# Films that contain indium: ionisation energy, minimum direct gap, mean nearest-neighbour distance and electron affinity

Below are ionisation energy, minimum direct gap, mean nearest-neighbour distance and electron affinity for 9 films that contain indium, as obtained from calculations with PBEsol+D3(BJ) in SIESTA 5.4.2.

| crystal | crystal structure | film | ionisation energy (eV) | minimum direct gap (eV) | mean nearest-neighbour distance (Å) | electron affinity (eV) |
|---|---|---|---|---|---|---|
| In2S3(11-20) | R-3c | 13.1 Å | 6.1 | 0.42 | 2.53 | 5.7 |
| AlIn2Sb3(100) | I-4m2 | 9.2 Å | 4.5 | 0.86 | 2.74 | 3.8 |
| In2PBr(100) | Pmn2_1 | 8.3 Å | 4.7 | 1.06 | 2.61 | 4.4 |
| AlInP2(11-20) | R3m | 8.1 Å | 5.4 | 1.71 | 2.40 | 4.1 |
| In2SbP(110) | – | 9 Å, P at the surface | 4.8 | 0.61 | 2.64 | 4.2 |
| In2SbAs(110) | – | 9 Å, As at the surface | 4.7 | 0.73 | 2.71 | 4.0 |
| In2O3(0001) | R-3c | 9.6 Å | 7.1 | 1.47 | 2.10 | 5.6 |
| InSb(110) | – | 9 Å, Sb at the surface | 4.5 | 0.91 | 2.82 | 3.7 |
| In3SbP2(010) | Imm2 | 19.3 Å | 4.5 | 0.46 | 2.58 | 4.0 |

Crystals with a higher ionisation energy tend to have a larger electron affinity as well. The tendency does not hold for AlInP2(11-20) compared with In2PBr(100). With ionisation energy values of 5.4 eV and 4.7 eV, their electron affinities are 4.1 eV and 4.4 eV, so the electron affinity of AlInP2(11-20) is smaller. The mean electron affinity is 3.9 eV among the 5 crystals that contain antimony and 5.0 eV among the rest. Of all entries, In2S3(11-20) shows the largest electron affinity (5.7 eV) and InSb(110) the smallest (3.7 eV).